Results for crystals of space group Pmmm: lattice parameter a, lattice parameter b, bulk modulus and maximum zone-centre phonon frequency without LO shift

Below are lattice parameter a, lattice parameter b, bulk modulus and maximum zone-centre phonon frequency without LO shift of 9 crystals of space group Pmmm, all computed with HSE06 using the unnamed plane-wave code.

| crystal | a (Å) | b (Å) | bulk modulus (GPa) | max. phonon at Γ, no LO shift (cm⁻¹) |
|---|---|---|---|---|
| Al4CoNi2Ir | 2.867 | 5.6970 | 195.4 | 440.58 |
| Al4CoNi2Rh | 2.850 | 5.6859 | 187.3 | 418.45 |
| ZrTa3C4 | 3.177 | 4.5147 | 321.2 | 695.98 |
| HfTa3C4 | 3.171 | 4.5029 | 324.1 | 701.79 |
| NiCuPd4Sn2 | 3.869 | 4.0373 | 155.1 | 215.00 |
| InNiCuPd | 3.637 | 3.8882 | 143.3 | 220.91 |
| NiCuPdSn | 3.783 | 3.7452 | 152.3 | 224.31 |
| Al5Ru | 3.051 | 3.6973 | 125.3 | 439.16 |
| NiCuPdSb | 3.842 | 3.6471 | 145.9 | 212.50 |

Where the maximum zone-centre phonon frequency without LO shift is higher, the lattice parameter a is usually smaller. Compared with Al4CoNi2Rh, ZrTa3C4 has a higher maximum zone-centre phonon frequency without LO shift (695.98 cm⁻¹, 418.45 cm⁻¹) and still a larger lattice parameter a (3.177 Å, 2.850 Å). Likewise, HfTa3C4 has a higher maximum zone-centre phonon frequency without LO shift than Al4CoNi2Ir (701.79 cm⁻¹ versus 440.58 cm⁻¹) but a larger lattice parameter a (3.171 Å versus 2.867 Å). Of all entries, HfTa3C4 has the highest maximum zone-centre phonon frequency without LO shift, at 701.79 cm⁻¹, and NiCuPdSb the lowest, at 212.50 cm⁻¹. Such calculations do not establish that each crystal can be made, and some of them exist only on paper.